**Crystals that contain scandium: shear modulus and transverse speed of sound**

Using UPET with PET-OMat-S, we computed the shear modulus and transverse speed of sound of 7 crystals that contain scandium. The table gives the values.

| crystal | shear modulus (GPa) | transverse speed of sound (km/s) |
|---|---|---|
| KScGa8 (C2/m) | 19.4 | 1.94 |
| Sc2CS (P3m1) | 23.6 | 2.92 |
| ScCd (CsCl type) | 32.5 | 2.35 |
| ScTi2N (P6_3/mmc) | 49.6 | 3.43 |
| YSc2InN4 (P1) | 110.8 | 4.41 |
| Sc2AlGaN4 (Cm) | 120.6 | 5.01 |
| Sc4AlGaN6 (Cmmm) | 140.3 | 5.53 |

On the whole, the shear modulus tended to be higher where the transverse speed of sound was higher. Comparing Sc2CS with ScCd gave an exception. Sc2CS had a higher transverse speed of sound, 2.92 km/s against 2.35 km/s, and still a shear modulus that was lower, 23.6 GPa against 32.5 GPa. Sc4AlGaN6 came out with the highest shear modulus, 140.3 GPa, while KScGa8 had the lowest shear modulus, 19.4 GPa. Averaged over the 4 crystals that contain nitrogen, the shear modulus was 105.3 GPa. For the remaining crystals the mean was 25.2 GPa.